### Values of effective electron mass, minimum direct gap, formation energy and mean nearest-neighbour distance for crystals of four elements

The table lists effective electron mass, minimum direct gap, formation energy and mean nearest-neighbour distance for 19 crystals of four elements. All values were calculated with r2SCAN in VASP.

```
crystal	electron mass (mₑ)	minimum direct gap (eV)	formation energy (eV/atom)	mean nearest-neighbour distance (Å)
YSc2AlO6 (R-3)	1.82	5.06	-3.616	1.9952
Ca2TaInO6 (I4/m)	0.70	4.59	-2.943	2.0877
Ba3CaTa2O9 (P6_3/mmc)	0.91	4.17	-3.344	2.1666
Sr3HfGeO7 (I4mm)	0.54	3.80	-3.100	2.1010
Sr3HfTi2O9 (P-3m1)	0.66	2.90	-3.567	2.1252
ScAl2In3N6 (C2)	0.21	2.53	-0.688	2.1427
TaPb2BiO6 (R-3)	0.66	2.30	-1.927	2.1501
MgZnCdS3 (P3m1)	0.21	2.26	-1.120	2.4087
MgZnCd4S6 (P3m1)	0.19	1.88	-0.952	2.4675
HfTi2SiO8 (Pmmm)	1.01	1.73	-3.234	1.9044
LaSn2BiO6 (R-3)	0.84	1.69	-1.738	2.1774
ZnPbTeS (R3m)	0.51	1.59	-0.478	2.6493
SrAlSnH (P3m1)	0.28	1.49	-0.549	2.1868
CaMgNF (I-4m2)	0.29	1.49	-2.041	2.2477
InCu2BSe4 (I-4)	0.11	0.97	-0.350	2.2407
Ge2SnTe2Se (P3m1)	0.23	0.71	-0.153	2.8209
Rb6SbPTe8 (Amm2)	0.67	0.65	-0.793	2.9751
SnPb2Te2Se (P-3m1)	0.14	0.61	-0.478	3.1450
TiCu2HgS4 (I-42m)	0.66	0.59	-0.723	2.3300
```

YSc2AlO6 has the largest effective electron mass in the table, 1.82 mₑ. InCu2BSe4 has the smallest effective electron mass, 0.11 mₑ. A larger effective electron mass goes with a lower formation energy in most cases here. One exception is ZnPbTeS against MgZnCd4S6. ZnPbTeS has the larger effective electron mass (0.51 mₑ against 0.19 mₑ), but its formation energy is higher: −0.478 eV/atom against −0.952 eV/atom.